### Computed values of maximum atomic spin moment and gap between filled and empty levels for point defects in crystals that contain nitrogen

The 10 point defects in crystals that contain nitrogen in the table below are compared by their maximum atomic spin moment and gap between filled and empty levels, which were computed with GPAW 26.7.0 at the PBE0@PBE level. Before these calculations, the structures of the crystals had been relaxed with a different method, PBEsol.

```
crystal    crystal structure                              defect  max. spin moment of an atom (μB)  gap between filled and empty levels (eV)
SrSi6N8                 Imm2           O-doped, cell of 30 atoms                             0.122                                       1.7
Sr2CN2Cl2               C2/m                             12.5% S                             0.130                                       2.8
GaAlN2                  P3m1   Al interstitial, cell of 37 atoms                             0.158                                       1.7
MgSiN2                 I-42d        Mg vacancy, cell of 31 atoms                             0.164                                       1.8
Zr3Si3N8                  R3           C-doped, cell of 28 atoms                             0.221                                       2.7
Si3N4                 P6_3/m                             3.12% C                             0.224                                       3.1
Si5GeN8                   Pm           C-doped, cell of 28 atoms                             0.224                                       2.6
Al2GaInN4              P-42m        In vacancy, cell of 31 atoms                             0.230                                       1.6
Si2GeN4                   Pm           C-doped, cell of 28 atoms                             0.237                                       2.7
BN                         –  B vacancy, sheet, cell of 31 atoms                             0.295                                       0.8
```

At 3.1 eV, the gap between filled and empty levels of Si3N4 with 3.12% C is the largest in the table, whereas the B vacancy in BN has the smallest gap between filled and empty levels, with 0.8 eV. Knowing the maximum atomic spin moment of a crystal in this table does not give a clear indication of its gap between filled and empty levels. Among the 6 crystals that contain silicon, the gap between filled and empty levels averages 2.4 eV, whereas the other crystals average 1.7 eV.